### Overview of effective electron mass and band gap in crystals that contain lead

PySCF 2.15.1 calculations at the LDA level provide the effective electron mass and band gap listed here for 9 crystals that contain lead. Structures used here come from an earlier relaxation with rev-vdW-DF2.

| crystal | structure | electron mass (mₑ) | band gap (eV) |
|---|---|---|---|
| CdPbCl4 | P2/m | 0.641 | 3.071 |
| CaPbCl4 | P4/nmm | 0.616 | 2.909 |
| CdPbBr4 | P2/m | 0.644 | 2.516 |
| SnPbCl4 | C2/m | 0.772 | 2.300 |
| SnPbBr4 | P2/m | 0.357 | 1.927 |
| PbSnS2 | Pmn2_1 | 0.182 | 0.875 |
| PbSnS2 | P2_1/m | 0.239 | 0.783 |
| SnPbSeS | Pm | 0.153 | 0.510 |
| Sn2Pb2Se3S | Pm | 0.219 | 0.376 |

Crystals with a larger band gap mostly have a larger effective electron mass as well. Against the tendency, CdPbCl4 has a larger band gap than SnPbCl4 (3.071 eV against 2.300 eV) and still an effective electron mass that is smaller, 0.641 mₑ against 0.772 mₑ. The largest effective electron mass in the table belongs to SnPbCl4 (0.772 mₑ), the smallest to SnPbSeS (0.153 mₑ).